## Single layers: calculated ionisation energy, band gap and mean nearest-neighbour distance

Each of the 7 single layers in the table was calculated with PBE in VASP, and the columns give the resulting ionisation energy, band gap and mean nearest-neighbour distance.

```
crystal   ionisation energy (eV)  band gap (eV)  mean nearest-neighbour distance (Å)
GaTeCl                     6.647            2.3                                2.352
NiCl2                      6.649            1.2                                2.402
Pt3Se2S4                   6.068            1.6                                2.429
GaGeTe                     5.022            0.7                                2.546
AlSb                       4.986            0.6                                2.574
Zr3TeS5                    5.908            0.8                                2.609
PtTe2                      4.771            0.7                                2.705
```

Of all entries, GaTeCl has the largest band gap, 2.3 eV, and AlSb the smallest, 0.6 eV. Most crystals with a higher ionisation energy also show a larger band gap, although the pattern is not strict.

Compare NiCl2 and GaTeCl: the ionisation energy is 6.649 eV for NiCl2 and 6.647 eV for GaTeCl, yet the band gap of NiCl2, 1.2 eV, is smaller than that of GaTeCl, 2.3 eV. GaTeCl and NiCl2 have nearly the same ionisation energy, 6.647 eV and 6.649 eV, but clearly different band gap: 2.3 eV against 1.2 eV.